### Exercise on crystals with the wurtzite structure: lattice parameter a, basal-plane thermal expansion coefficient at 300 K, Grüneisen parameter and heat capacity at 300 K

We start from 8 crystals with the wurtzite structure. For each of them the table gives the lattice parameter a, basal-plane thermal expansion coefficient at 300 K, Grüneisen parameter and heat capacity at 300 K, calculated at the PBEsol level with VASP 6.6.1.

| crystal | a (Å) | basal-plane thermal expansion coefficient at 300 K (×10⁻⁶/K) | Grüneisen parameter at 300 K | isobaric heat capacity at 300 K (J/(K·mol of atoms)) |
|---|---|---|---|---|
| GaP | 3.831 | 5 | 0.67 | 22 |
| HgS | 4.167 | 1 | 0.35 | 24 |
| BeS | 3.414 | 6 | 0.79 | 18 |
| BeTe | 3.953 | 7 | 0.86 | 21 |
| GaSb | 4.306 | 6 | 0.68 | 24 |
| InP | 4.148 | 4 | 0.57 | 23 |
| ZnTe | 4.280 | 8 | 0.84 | 24 |
| SiGe | 3.899 | 4 | 0.55 | 22 |

In most cases, the crystal with the larger lattice parameter a also has the higher heat capacity at 300 K. The tendency does not hold for BeTe and GaP. The lattice parameter a of BeTe is larger, 3.953 Å against 3.831 Å, but its heat capacity at 300 K, 21 J/(K·mol of atoms), is lower than that of GaP, 22 J/(K·mol of atoms). The lattice parameter a ranges from 3.414 Å for BeS to 4.306 Å for GaSb.